**Films that contain zirconium and their calculated work function and density of states near the Fermi level**

For 10 films that contain zirconium, the work function and density of states near the Fermi level were computed at the LDA level with GPAW. The results are collected in the table. The calculations were performed on structures previously relaxed at the r2SCAN level.

```json
[
  {"crystal": "ZrTi2(11-20)", "crystal structure": "P-6m2", "film": "11.7 Å", "work function (eV)": 4.4, "DOS within 0.2 eV of the Fermi level (states/eV per atom)": 1.5},
  {"crystal": "Zr2Fe(101)", "crystal structure": "I4/mcm", "film": "10.4 Å", "work function (eV)": 4.0, "DOS within 0.2 eV of the Fermi level (states/eV per atom)": 1.3},
  {"crystal": "SrZrPI(11-20)", "crystal structure": "R3m", "film": "4.0 Å", "work function (eV)": 3.0, "DOS within 0.2 eV of the Fermi level (states/eV per atom)": 1.2},
  {"crystal": "Zr2Cu(001)", "crystal structure": "I4/mmm", "film": "22.1 Å", "work function (eV)": 4.2, "DOS within 0.2 eV of the Fermi level (states/eV per atom)": 1.1},
  {"crystal": "Zr3AlIn2(110)", "crystal structure": "P4/mmm", "film": "6.5 Å", "work function (eV)": 4.0, "DOS within 0.2 eV of the Fermi level (states/eV per atom)": 1.1},
  {"crystal": "ZrHfC2(10-10)", "crystal structure": "R-3m", "film": "5.7 Å", "work function (eV)": 4.2, "DOS within 0.2 eV of the Fermi level (states/eV per atom)": 0.7},
  {"crystal": "ZrBeB(11-20)", "crystal structure": "P-6m2", "film": "5.1 Å", "work function (eV)": 4.1, "DOS within 0.2 eV of the Fermi level (states/eV per atom)": 0.5},
  {"crystal": "ZrTiSi2Ge2(100)", "crystal structure": "C2", "film": "4.4 Å", "work function (eV)": 4.3, "DOS within 0.2 eV of the Fermi level (states/eV per atom)": 0.5},
  {"crystal": "ZrTiCN(110)", "crystal structure": "P4/mmm", "film": "11.2 Å", "work function (eV)": 3.5, "DOS within 0.2 eV of the Fermi level (states/eV per atom)": 0.4},
  {"crystal": "ZrTa2C3(001)", "crystal structure": "I4/mmm", "film": "20.3 Å", "work function (eV)": 4.1, "DOS within 0.2 eV of the Fermi level (states/eV per atom)": 0.4}
]
```

The 3 crystals that contain carbon have a mean density of states near the Fermi level of 0.5 states/eV per atom, the others one of 1.0 states/eV per atom. No clear relation between the work function and the density of states near the Fermi level is apparent in this table.